## Screening of crystals that contain oxygen by density and minimum direct gap

Here are 10 crystals that contain oxygen with their density and minimum direct gap. Every value was computed with r2SCAN, and the runs were done in VASP 6.6.1.

| crystal | density (g/cm³) | minimum direct gap (eV) |
|---|---|---|
| K3SeO4F (I4/mcm) | 3.061 | 4.9 |
| TaAlSiGeO8 (I-4m2) | 6.006 | 4.7 |
| ZrHfO4 (P2_1/c) | 7.308 | 4.2 |
| KSbO3 (R-3) | 4.506 | 3.7 |
| CaTeO4 (Cmcm) | 4.192 | 3.2 |
| Ba3HfTi2O9 (Pmm2) | 6.806 | 3.0 |
| KZr2BiO6 (I-42m) | 6.347 | 2.8 |
| LuInO3 (R-3c) | 8.055 | 1.9 |
| ZnRh2O4 (spinel) | 7.166 | 1.4 |
| PtSnO4 (P2/m) | 9.046 | 0.5 |

There is a general tendency for a larger minimum direct gap to come with a lower density, with some exceptions. Not every crystal fits, though. ZrHfO4 has a minimum direct gap of 4.2 eV against 2.8 eV for KZr2BiO6, but its density, at 7.308 g/cm³, is higher than the 6.347 g/cm³ of KZr2BiO6. Among these crystals, K3SeO4F has the largest minimum direct gap, at 4.9 eV, while PtSnO4 has the smallest minimum direct gap, at 0.5 eV.